**Transverse speed of sound and elastic constant C11 of crystals that contain silicon**

We report here the transverse speed of sound and elastic constant C11 of 14 crystals that contain silicon, as calculated at the PBE level in CP2K. The mean atomic mass given in the table is derived from the composition alone and is not a result of the calculations.

| crystal | structure | mean atomic mass (u) | transverse speed of sound (km/s) | C11 (GPa) |
|---|---|---|---|---|
| SiC | wurtzite | 20.05 | 7.75 | 501.5 |
| SiC | R-3m | 20.05 | 7.44 | 464.0 |
| SiGe5N8 | F-43m | 35.95 | 5.35 | 362.3 |
| SiSnC2 | I-42d | 42.70 | 4.93 | 283.0 |
| SiGeO4 | I-4m2 | 27.45 | 4.79 | 338.0 |
| Si4GeC | P3m1 | 32.83 | 4.70 | 182.9 |
| Si7Sn | P-43m | 39.41 | 4.30 | 134.7 |
| Si2Ge | I-4m2 | 42.93 | 4.21 | 164.7 |
| SiGe | wurtzite | 50.36 | 3.84 | 156.7 |
| SiGeO4 | I-4 | 27.45 | 2.87 | 69.7 |
| SiGe2Sn | P-4m2 | 73.01 | 2.83 | 111.5 |
| HfSiO4 | F-43m | 45.10 | 2.60 | 127.0 |
| TaSi3Ge4 | P-43m | 69.47 | 2.28 | 96.6 |
| Pd2SiGe | P4/mmm | 78.39 | 1.60 | 162.3 |

A higher elastic constant C11 is, on the whole, accompanied by a higher transverse speed of sound. Pd2SiGe and SiGeO4 (I-4) depart from this pattern: with 162.3 GPa against 69.7 GPa, Pd2SiGe has the higher elastic constant C11, yet its transverse speed of sound of 1.60 km/s is lower than the 2.87 km/s found for SiGeO4 (I-4). Separating the table into the 4 crystals that contain carbon and the others gives mean elastic constants C11 of 357.9 GPa and 172.3 GPa respectively. Si2Ge and Pd2SiGe are almost indistinguishable in elastic constant C11 (164.7 GPa against 162.3 GPa), yet their transverse speed of sound differs substantially, being 4.21 km/s for Si2Ge and 1.60 km/s for Pd2SiGe. Of the crystals considered, SiC (wurtzite) has the highest elastic constant C11, at 501.5 GPa, whereas SiGeO4 (I-4), at 69.7 GPa, has the lowest.